Calculated formation energy, maximum zone-centre phonon frequency without LO shift, lattice parameter a and minimum optical phonon frequency of crystals with the Heusler structure

Using UPET at the PET-OMat-S level, we calculated the formation energy, maximum zone-centre phonon frequency without LO shift, lattice parameter a and minimum optical phonon frequency of 6 crystals with the Heusler structure. The results are tabulated below.

| crystal | formation energy (eV/atom) | max. phonon at Γ, no LO shift (cm⁻¹) | a (Å) | min. optical phonon at Γ (cm⁻¹) |
|---|---|---|---|---|
| NbAlFe2 | -0.37 | 332.9 | 5.92 | 227 |
| GaCoW2 | 0.38 | 226.0 | 6.12 | 45 |
| MnPd2Sb | -0.33 | 150.4 | 6.47 | 88 |
| Mn2CrSn | 0.19 | 237.4 | 6.07 | 119 |
| Sr2SmIn | 0.02 | 104.5 | 8.43 | 45 |
| NaSrIn2 | -0.27 | 139.4 | 7.86 | 56 |

Ordering the crystals by lattice parameter a gives exactly the reverse of the sequence obtained by ordering them by maximum zone-centre phonon frequency without LO shift. At 8.43 Å, the lattice parameter a of Sr2SmIn is the largest in the set. At the other end, NbAlFe2 has a lattice parameter a of 5.92 Å.